The table below lists 11 silicon interstitials with their maximum shift of a host atom and maximum gap near the Fermi level, all of them calculated with r2SCAN in the unnamed plane-wave code.

```
crystal    crystal structure                             defect  max. shift of a host atom (Å)  max. gap near the Fermi level (eV)
Si                   diamond  Si interstitial, cell of 55 atoms                          0.080                                 0.7
Si4Ge5Sn               I-4m2  Si interstitial, cell of 31 atoms                          0.152                                 0.2
Si3Ge4Sn               P-4m2  Si interstitial, cell of 33 atoms                          0.173                                 0.3
SiC                   P6_3mc  Si interstitial, cell of 33 atoms                          0.199                                 0.5
ZrSiC2                   R3m  Si interstitial, cell of 65 atoms                          0.216                                 1.1
Si2N2O                Cmc2_1  Si interstitial, cell of 41 atoms                          0.572                                 2.7
Si7SnC8                   Pm  Si interstitial, cell of 33 atoms                          0.645                                 0.7
ScInSi2O7                 C2  Si interstitial, cell of 34 atoms                          0.664                                 2.4
SiGeO4                C222_1  Si interstitial, cell of 25 atoms                          0.833                                 2.9
YScSi2O7                C2/m  Si interstitial, cell of 45 atoms                          0.938                                 2.5
Zn2SiO4                I-42d  Si interstitial, cell of 29 atoms                          1.281                                 1.7
```

The maximum gap near the Fermi level and the maximum shift of a host atom go the same way on the whole, in that the larger the one, the larger the other, as a rule rather than without fail. An exception is the Si interstitial in Si2N2O: its maximum gap near the Fermi level is larger than that of the Si interstitial in Zn2SiO4 (2.7 eV against 1.7 eV), yet its maximum shift of a host atom is smaller (0.572 Å against 1.281 Å). Comparing the Si interstitial in Si with the Si interstitial in Si3Ge4Sn gives another case that breaks the pattern, since the Si interstitial in Si has the larger maximum gap near the Fermi level, 0.7 eV compared with 0.3 eV, and yet its maximum shift of a host atom of 0.080 Å is smaller than the 0.173 Å of the Si interstitial in Si3Ge4Sn. Of the crystals here, 5 contain oxygen. Their mean maximum gap near the Fermi level is 2.4 eV, against 0.6 eV for the others.